Calculations with PBEsol+U in Quantum ESPRESSO 7.5 were carried out for 10 crystals of space group F-43m that contain oxygen. The table gives the resulting density and lattice parameter a. Mean atomic masses are included for reference. They follow from the formula and are not outputs of the calculations.

| crystal | mean atomic mass (u) | density (g/cm³) | a (Å) |
|---|---|---|---|
| SrLaTaZnO6 | 56.9 | 7.5 | 7.97 |
| MgHfTiPbO6 | 55.4 | 7.3 | 7.95 |
| SrYTaZnO6 | 51.9 | 7.0 | 7.91 |
| BaSrHfTiO6 | 54.7 | 6.9 | 8.07 |
| BaMgHfTiO6 | 48.4 | 6.3 | 8.01 |
| HfSiO4 | 45.1 | 3.3 | 8.18 |
| SnSiO4 | 35.1 | 2.6 | 8.13 |
| SiGeO4 | 27.5 | 2.4 | 7.67 |
| ZrSiO4 | 30.6 | 2.2 | 8.23 |
| TiSiO4 | 23.3 | 1.9 | 7.90 |

The lattice parameter a ranges from 7.67 Å for SiGeO4 to 8.23 Å for ZrSiO4. In this table, the mean atomic mass shows no clear dependence on the lattice parameter a. With a lattice parameter a of 7.91 Å, SrYTaZnO6 is close to TiSiO4 (7.90 Å). Their mean atomic masses, however, are clearly different: 51.9 u for SrYTaZnO6 and 23.3 u for TiSiO4. The lattice parameter a does not follow a monotonic course in the series TiSiO4 7.90 Å, ZrSiO4 8.23 Å, HfSiO4 8.18 Å, even though only one element varies, down a group of the periodic table. Calculations of this kind do not establish whether all of these crystals can be synthesised, and some of them exist only on paper.